This brief records the maximum zone-centre phonon frequency without LO shift, density, minimum optical phonon frequency and mean nearest-neighbour distance calculated for 10 crystals that contain tellurium. All values came from PET-MAD-S 1.6 calculations run in UPET.

```
crystal,structure,"max. phonon at Γ, no LO shift (cm⁻¹)",density (g/cm³),min. optical phonon at Γ (cm⁻¹),mean nearest-neighbour distance (Å)
Li2ZnGeTe2Se2,P1,358.3,4.430,52,2.49
Cd4Hg3Te6Se,Cm,167.1,6.537,17,2.79
Al2TeSe,P4/mmm,198.8,5.164,-129,2.96
ZnCd2Te3,Cm,172.3,5.669,28,2.73
CdPbTeS,P3m1,234.1,5.790,13,2.78
TeS2,P4_32_12,351.8,3.923,22,2.41
Zn3Cd3Te4Se2,P3m1,219.7,5.603,19,2.62
Sn6Te3Se2S,C2/m,147.0,6.048,-52,3.04
In2GeTe2S2,I-4m2,236.5,5.511,-176,2.76
NaIn3Sb2Te2,P-4m2,193.4,4.900,27,2.85
```

Across the table, the density ranged from 3.923 g/cm³ for TeS2 to 6.537 g/cm³ for Cd4Hg3Te6Se. In general, the density was lower where the maximum zone-centre phonon frequency without LO shift was higher. An exception appeared between CdPbTeS and NaIn3Sb2Te2. The maximum zone-centre phonon frequency without LO shift was 234.1 cm⁻¹ for CdPbTeS and 193.4 cm⁻¹ for NaIn3Sb2Te2, but the density was 5.790 g/cm³ and 4.900 g/cm³, so the density of CdPbTeS was higher. For the 4 entries that contain cadmium, the mean density came to 5.900 g/cm³. For the others it came to 4.996 g/cm³. In the phonon table, imaginary frequencies were recorded as negative numbers. Where one appeared, the structure was not stable in this form.